Calculations with PBEsol in VASP supplied the densities of the 9 crystals of three elements shown in the table. The column for mean atomic mass reflects only the formula of each crystal, not any calculated property.

| crystal | structure | mean atomic mass (u) | density (g/cm³) |
|---|---|---|---|
| VSiC2 | P6_3mc | 25.8 | 3.9 |
| LiPd3Pt6 | Pm | 149.7 | 17.1 |
| Pt3Te4S2 | R3 | 128.9 | 9.8 |
| V2Si3Ge | Amm2 | 43.1 | 5.5 |
| TiTaCo6 | P4/mmm | 72.8 | 10.8 |
| Hf3Nb3C4 | P3m1 | 86.2 | 10.3 |
| GaSb3P4 | Cm | 69.9 | 5.5 |
| GaAlSb2 | P3m1 | 85.1 | 4.9 |
| YMg2B6 | Cmmm | 22.5 | 3.6 |

Among the crystals listed, LiPd3Pt6 has the highest density, at 17.1 g/cm³, and YMg2B6 the lowest density, at 3.6 g/cm³. Crystals with a higher density generally have a higher mean atomic mass as well.

Take TiTaCo6 and Pt3Te4S2. The density of TiTaCo6 is higher, 10.8 g/cm³ against 9.8 g/cm³, but its mean atomic mass, 72.8 u, is lower than that of Pt3Te4S2, 128.9 u. Density is mean atomic mass divided by volume per atom, so the larger volume per atom of Pt3Te4S2, 21.9 Å³ against 11.2 Å³ for TiTaCo6, makes it the less dense of the two despite its heavier atoms.